Data set of crystals that contain oxygen with band gap and formation energy

With r2SCAN+rVV10 in VASP 6.6.1, the band gap and formation energy were calculated for 7 crystals that contain oxygen. The table collects the results.

```
crystal,structure,band gap (eV),formation energy (eV/atom)
Ge4TeSeO2,Pm,0.0,-0.540
Ga2Ge2O5,P-3m1,0.7,-1.309
CdGePb2O4,I4mm,0.7,-1.106
PtO2,CdI2 type,1.6,-0.622
HfSnO3,cubic perovskite,2.1,-2.700
LaAlO3,P3m1,2.9,-3.084
ZrHf3O8,Pm-3m,4.0,-3.893
```

The largest band gap in the table belongs to ZrHf3O8, at 4.0 eV, and the smallest to Ge4TeSeO2, at 0.0 eV. A larger band gap usually comes with a lower formation energy in this table, with some exceptions. One exception is PtO2: its band gap is larger than that of Ga2Ge2O5 (1.6 eV against 0.7 eV), yet its formation energy is higher, at −0.622 eV/atom against −1.309 eV/atom. The 3 crystals that contain germanium have a mean band gap of 0.5 eV. For the others, the mean is 2.6 eV.